The table below lists the work function and mean nearest-neighbour distance of 12 films with (10-10) faces that contain platinum, all calculated with PBE in GPAW.

| crystal | crystal structure | film | work function (eV) | mean nearest-neighbour distance (Å) |
|---|---|---|---|---|
| Pt3Te4Se2(10-10) | – | 10 Å, Se at the surface | 5.246 | 2.63 |
| Pt3SnPb2(10-10) | – | 11 Å, Sn at the surface | 4.337 | 2.80 |
| CuPt(10-10) | R-3m | 5.5 Å | 5.073 | 2.60 |
| PtTe2(10-10) | – | 14 Å, Te at the surface | 4.860 | 2.68 |
| Pt2Ge(10-10) | P-62m | 5.9 Å | 4.974 | 2.48 |
| PtPb(10-10) | – | 11 Å, Pb at the surface | 4.005 | 2.80 |
| PtRu2(10-10) | – | 7 Å, Pt at the surface | 5.427 | 2.63 |
| Pt2Te3S(10-10) | – | 14 Å, S at the surface | 5.560 | 2.61 |
| Pt3Pb2Bi(10-10) | – | 11 Å, Bi at the surface | 4.186 | 2.80 |
| Pt2B(10-10) | P6_3/mmc | 5.1 Å | 5.593 | 2.07 |
| Al6CuPt2(10-10) | P-3m1 | 7.2 Å | 4.367 | 2.48 |
| Pt3Pb2Sb(10-10) | – | 11 Å, Sb at the surface | 4.717 | 2.80 |

Crystals with a larger mean nearest-neighbour distance mostly have a smaller work function, though the trend is not strict. Compare Pt3Te4Se2(10-10) with Al6CuPt2(10-10): the mean nearest-neighbour distance is larger for Pt3Te4Se2(10-10) (2.63 Å against 2.48 Å), while the work function is larger (5.246 eV against 4.367 eV).

Among these crystals, Pt2B(10-10) has the largest work function, at 5.593 eV, while PtPb(10-10) has the smallest work function, at 4.005 eV. For the 4 entries that contain lead, the mean work function comes to 4.311 eV, while the remaining crystals average 5.138 eV.